**A table of outward shift of the neighbours and maximum shift of a host atom for iridium vacancies in crystals that contain iridium**

The table below lists outward shift of the neighbours and maximum shift of a host atom for 9 iridium vacancies in crystals that contain iridium. All values were calculated with PBEsol in Quantum ESPRESSO.

```
crystal   crystal structure                                                                  defect  mean outward shift of neighbours (Å)  max. shift of a host atom (Å)
MnIrSb         half-Heusler                                            Ir vacancy, cell of 23 atoms                                  -0.1                           0.17
AlIr              CsCl type                                            Ir vacancy, cell of 31 atoms                                  -0.1                           0.12
Al4Co3Ir             P4/mmm                                            Ir vacancy, cell of 31 atoms                                  -0.1                           0.11
Ta2NbIr             Heusler                                            Ir vacancy, cell of 31 atoms                                   0.0                           0.05
Ir                      fcc                                            Ir vacancy, cell of 35 atoms                                   0.0                           0.03
ScIr2           cubic Laves                                            Ir vacancy, cell of 23 atoms                                   0.0                           0.03
VIr                  P4/mmm  Ir vacancy, +0.75% biaxial strain in the (001) plane, cell of 31 atoms                                   0.0                           0.16
IrO2               P4_2/mnm                                            Ir vacancy, cell of 23 atoms                                   0.1                           0.13
TiIrO4                 Cmmm                                            Ir vacancy, cell of 23 atoms                                   0.2                           0.26
```

Across these crystals, the outward shift of the neighbours gives little guide to the maximum shift of a host atom.